**Films with (11-20) faces compared by minimum direct gap and electron affinity**

Values for minimum direct gap and electron affinity of 12 films with (11-20) faces come from HSE06 calculations run in VASP 6.6.1. The structures were relaxed with PBEsol beforehand.

| crystal | crystal structure | film | minimum direct gap (eV) | electron affinity (eV) |
|---|---|---|---|---|
| YAlO3(11-20) | R-3c | 10.5 Å | 5.665 | 1.988 |
| Sc3C2F(11-20) | P-3m1 | 6.6 Å | 1.491 | 2.115 |
| YSc2Cu3O6(11-20) | – | 10 Å, Y at the surface | 2.903 | 1.137 |
| Hg2SeS(11-20) | P3m1 | 6.4 Å | 2.025 | 4.178 |
| Cd2Si2AsP3(11-20) | – | 8 Å, As at the surface | 1.310 | 4.324 |
| Hg3Te2Se(11-20) | P3m1 | 9.1 Å | 1.241 | 4.213 |
| TiSiC2(11-20) | P6_3mc | 8.1 Å | 1.400 | 3.289 |
| Zn2TeS(11-20) | P3m1 | 4.0 Å | 3.912 | 2.548 |
| CdHgTeS(11-20) | P3m1 | 4.4 Å | 2.672 | 3.414 |
| Sn2SeS(11-20) | R-3m | 8.3 Å | 1.313 | 3.610 |
| MgZnO2(11-20) | P3m1 | 6.5 Å | 3.891 | 3.059 |
| ZnS(11-20) | wurtzite | 7.6 Å | 3.985 | 2.929 |

YAlO3(11-20) tops the table in minimum direct gap with 5.665 eV, while Hg3Te2Se(11-20) sits at the bottom with 1.241 eV. A larger electron affinity usually goes with a smaller minimum direct gap. An exception: MgZnO2(11-20) has a larger electron affinity than Sc3C2F(11-20) (3.059 eV, 2.115 eV), and still its minimum direct gap is larger (3.891 eV, 1.491 eV). A further case is ZnS(11-20), whose electron affinity of 2.929 eV is larger than the 1.137 eV of YSc2Cu3O6(11-20), even though its minimum direct gap of 3.985 eV is larger than the 2.903 eV of YSc2Cu3O6(11-20).